The table lists the change in volume per atom, distance to the site's neighbours and density of states near the Fermi level of 9 point defects in crystals that contain titanium, calculated with r2SCAN in GPAW.

| crystal | crystal structure | defect | change in volume (%) | mean distance to neighbours (Å) | DOS within 0.4 eV of the Fermi level (states/eV per atom) |
|---|---|---|---|---|---|
| TiSi2 | Cmcm | 25% Sb | 15.3 | 3.0948 | 0.5 |
| Ti2GeC | P6_3/mmc | 25% Si | 5.1 | 2.6502 | 0.5 |
| TiMn2 | P6_3/mmc | 25% Hf | 2.9 | 2.8383 | 1.2 |
| Ti2Cu | I4/mmm | 20% Au | 2.6 | 2.8266 | 0.7 |
| Ti3Ta2Si3 | Ama2 | 25% Sc | 2.0 | 3.0603 | 0.6 |
| TiNbGe2 | Cmmm | 25% Ta | 0.6 | 2.6292 | 0.5 |
| Ti2W2SiC3 | P-3m1 | 8.33% Nb | 0.3 | 2.2127 | 0.4 |
| Ti3NbC2 | Imm2 | 16.7% Ta | 0.1 | 2.1408 | 0.6 |
| TiNbAlC | P-6m2 | 25% N | −1.0 | 2.1366 | 0.4 |

As a tendency, a larger distance to the site's neighbours goes with a larger change in volume per atom. A few crystals may depart from it. The trend does not hold for Ti3Ta2Si3 with 25% Sc and Ti2GeC with 25% Si. Although Ti3Ta2Si3 with 25% Sc has the larger distance to the site's neighbours, 3.0603 Å compared with 2.6502 Å, its change in volume per atom of 2.0 % is smaller than that of Ti2GeC with 25% Si, 5.1 %.